Using PBEsol within GPAW, we calculated the formation energy, band gap and effective electron mass of 9 crystals that contain caesium. The results are collected in the table. The mean atomic mass listed in the table is derived from the composition rather than from the calculations.

```
crystal         structure  formation energy (eV/atom)  band gap (eV)  electron mass (mₑ)  mean atomic mass (u)
CsRbNiF6            F-43m                     -2.2247            1.7               3.928                 43.45
CsRb3Ag2Bi2F12      P-4m2                     -2.2309            2.3               0.687                 62.55
CsGaS2               C2/c                     -1.0838            3.1               0.316                 66.69
Cs3CdCl5           I4/mcm                     -1.7660            3.5               0.509                 76.49
CsRbPdBr5F           Imm2                     -1.2991            0.5               0.618                 82.59
Cs6ZnSnS6              Cm                     -1.0842            1.9               0.421                 83.85
Cs4PdPtC4           P-3m1                      0.0074            1.4               0.390                 88.12
Cs2CdHgBr6          P-3m1                     -1.2944            1.9               0.437                105.82
CsCaI3               Pnma                     -1.8274            3.4               0.717                110.74
```

- The largest effective electron mass in the table, 3.928 mₑ, belongs to CsRbNiF6, and the smallest, 0.316 mₑ, to CsGaS2.
- The formation energy generally runs counter to the effective electron mass, being lower in crystals whose effective electron mass is larger.
- One departure from the trend concerns CsRbNiF6 and CsRb3Ag2Bi2F12: the effective electron mass of CsRbNiF6 is larger (3.928 mₑ versus 0.687 mₑ), yet its formation energy (-2.2247 eV/atom) is higher than that of CsRb3Ag2Bi2F12 (-2.2309 eV/atom).
- The 3 crystals that contain fluorine have a mean effective electron mass of 1.744 mₑ, compared with 0.465 mₑ for the remaining entries.